Below are the lattice parameter a, density and formation energy for 12 crystals with the rutile structure, calculated with SevenNet-l3i5 as implemented in SevenNet.

| crystal | a (Å) | density (g/cm³) | formation energy (eV/atom) |
|---|---|---|---|
| Hf2N | 5.351 | 13.2 | −1.28 |
| IrO2 | 4.545 | 11.3 | −0.78 |
| ThO2 | 5.308 | 8.3 | −3.71 |
| RhO2 | 4.559 | 6.9 | −0.76 |
| SnO2 | 4.830 | 6.6 | −1.64 |
| SbO2 | 4.974 | 6.1 | −1.20 |
| TeO2 | 5.092 | 6.0 | −0.81 |
| PdF2 | 5.027 | 5.6 | −1.13 |
| Ti2N | 4.960 | 4.9 | −1.38 |
| TiO2 | 4.650 | 4.1 | −3.02 |
| TiS2 | 5.901 | 3.1 | −1.17 |
| MgF2 | 4.685 | 3.1 | −3.57 |

In this table the formation energy and the lattice parameter a show no clear relation to each other. Of all the entries, TiS2 shows the largest lattice parameter a (5.901 Å) and IrO2 the smallest (4.545 Å).